Calculated surface energy and mean nearest-neighbour distance of films with (100) faces

Listed below are 15 films with (100) faces together with their surface energy and mean nearest-neighbour distance, as calculated with MACE-MPA-0 in MACE 0.3.16.

\begin{tabular}{lrrrr}
\hline
crystal & crystal structure & film & surface energy (J/m²) & mean nearest-neighbour distance (Å) \\
\hline
Al2InSb2As(100) & I-4m2 & 6.4 Å & 0.5 & 2.598 \\
CoAuAs2S2(100) & P2\_1 & 17.6 Å & 0.6 & 2.342 \\
LaCuSeO(100) & P4/nmm & 8.0 Å & 0.7 & 2.367 \\
Si3Ge2C(100) & I-4m2 & 9.1 Å & 0.8 & 2.141 \\
BSbO4(100) & I-4 & 12.0 Å & 1.0 & 1.531 \\
ZrHf5N6(100) & C2/m & 20.3 Å & 1.4 & 2.230 \\
CoNiSi4(100) & Pmmn & 5.6 Å & 1.4 & 2.303 \\
MgZn4O5(100) & I-4 & 3.6 Å & 1.6 & 1.849 \\
AlCuRu2(100) & Pmn2\_1 & 6.5 Å & 1.7 & 2.575 \\
Y2Si3N4O3(100) & P-42\_1m & 7.6 Å & 2.2 & 1.747 \\
ZrTaIr2Si2(100) & Pmn2\_1 & 3.9 Å & 2.3 & 2.525 \\
MnFeNi2(100) & I-4m2 & 7.0 Å & 2.4 & 2.458 \\
Fe2CoNi(100) & I-4m2 & 6.9 Å & 2.4 & 2.446 \\
Ta8Pd(100) & I4/mmm & 14.4 Å & 2.8 & 2.815 \\
Cr3B4(100) & Immm & 7.2 Å & 3.4 & 1.897 \\
\hline
\end{tabular}

Of the crystals in the table, Cr3B4(100) has the highest surface energy, at 3.4 J/m², and Al2InSb2As(100) the lowest, at 0.5 J/m². No clear connection between the surface energy and the mean nearest-neighbour distance emerges from these data.